### Computed minimum direct gap, ionisation energy and electron affinity of selected films with (110) faces

Table contents: minimum direct gap, ionisation energy and electron affinity of 7 films with (110) faces, from PBEsol calculations performed with Quantum ESPRESSO 7.5. The calculations used structures relaxed at the r2SCAN level.

```
crystal	crystal structure	film	minimum direct gap (eV)	ionisation energy (eV)	electron affinity (eV)
BeS(110)	zinc blende	15.5 Å	3.2	6.431	3.790
SiO2(110)	C222_1	13.2 Å	1.8	6.327	4.537
NaNO2(110)	Imm2	15.2 Å	2.4	5.670	3.329
AlAs(110)	zinc blende	6.1 Å	0.6	5.389	5.057
AlSb(110)	zinc blende	4.4 Å	1.6	5.196	3.768
SrC2(110)	I4/mmm	11.6 Å	1.9	4.634	3.032
NaH(110)	rock salt	10.2 Å	3.6	4.125	1.295
```

Among the listed crystals, ionisation energy is highest for BeS(110) (6.431 eV) and lowest for NaH(110) (4.125 eV). The data show a general trend of electron affinity rising with ionisation energy. For BeS(110) and AlAs(110) the trend does not hold: BeS(110) has the higher ionisation energy (6.431 eV, 5.389 eV for AlAs(110)), and its electron affinity of 3.790 eV is smaller than the 5.057 eV of AlAs(110).